Volume per atom and density of crystals that contain hafnium

Calculations with PBEsol in VASP were carried out for 13 crystals that contain hafnium, and the resulting volume per atom and density are tabulated below. The mean atomic mass is not a calculated result but follows from the formula.

```
crystal	volume per atom (Å³)	density (g/cm³)	mean atomic mass (u)
SrHfBr6 (Fm-3m)	43.5	3.6	93.19
HfTe3 (P2_1/m)	27.9	8.3	140.32
HfTeSe (P3m1)	26.8	7.9	128.35
Hf2PbSb4 (I4/mmm)	25.1	9.9	150.17
HfTi (WC type)	19.3	9.8	113.18
Hf2Si (I4/mcm)	18.1	11.7	128.35
HfRu (CsCl type)	16.4	14.1	139.78
Hf2B (P6_3/mmc)	15.3	13.3	122.60
Ba4Zr3HfO12 (Pm)	14.6	6.8	59.67
HfPbO3 (cubic perovskite)	13.8	10.4	86.74
SrHfO3 (cubic perovskite)	13.7	7.6	62.82
KHf2BiO6 (Fm-3m)	13.6	8.5	70.11
HfSiO4 (P-4m2)	9.8	7.6	45.10
```

- A volume per atom of 43.5 Å³ is calculated for SrHfBr6, the largest value in the table. The smallest, 9.8 Å³, belongs to HfSiO4.
- Crystals with a higher mean atomic mass tend to have a larger volume per atom as well.
- This does not hold for HfRu and SrHfBr6. The mean atomic mass of HfRu is higher, 139.78 u against 93.19 u, while its volume per atom is smaller, 16.4 Å³ against 43.5 Å³.
- The 5 crystals that contain oxygen have a mean volume per atom of 13.1 Å³, the others one of 24.1 Å³.